**Crystals that contain chlorine: band gaps**

With optB88-vdW in SIESTA, we calculate the band gaps of 19 crystals that contain chlorine and list them below. Unlike the other columns, the mean atomic mass is not a calculated result but follows from the formula.

```
crystal               structure  mean atomic mass (u)  band gap (eV)
NbSbCl                      R3m                  83.4          0.000
TaBi2SbCl2                P-6m2                 131.9          0.000
ScV2N2Cl                  P-6m2                  35.1          0.000
Cs2AgAuBr2Cl4              Fmmm                  87.2          0.000
InAgNCl                     R3m                  68.0          0.000
FeCl2                      R-3m                  42.2          0.000
InCuNCl                     R3m                  57.0          0.000
FeClO                      Pmmn                  35.8          0.000
GaCdS2Cl                   P2/m                  56.3          0.618
NbS2Cl2                    C2/m                  45.6          1.208
MnCl2                      R-3m                  41.9          1.604
SnPbCl6                    P312                  67.3          1.707
KCdCl3         cubic perovskite                  51.6          1.773
Li2CuCl3                  P-3m1                  30.6          2.512
GePbCl4                    R-3m                  70.3          2.921
SnPbCl4                    R-3m                  78.0          2.987
RbK2BiCl6                 Fm-3m                  58.5          3.902
K2BrCl                     C2/m                  48.4          4.625
MgCl2                      R-3m                  31.7          5.453
```

Splitting the table, we find a mean band gap of 3.433 eV among the 3 crystals that contain potassium and 1.188 eV among the remaining ones. The mean atomic mass does not follow the band gap in any clear way across these crystals. Calculations of this kind do not tell us whether all of these crystals can be made. Some of them exist only on paper.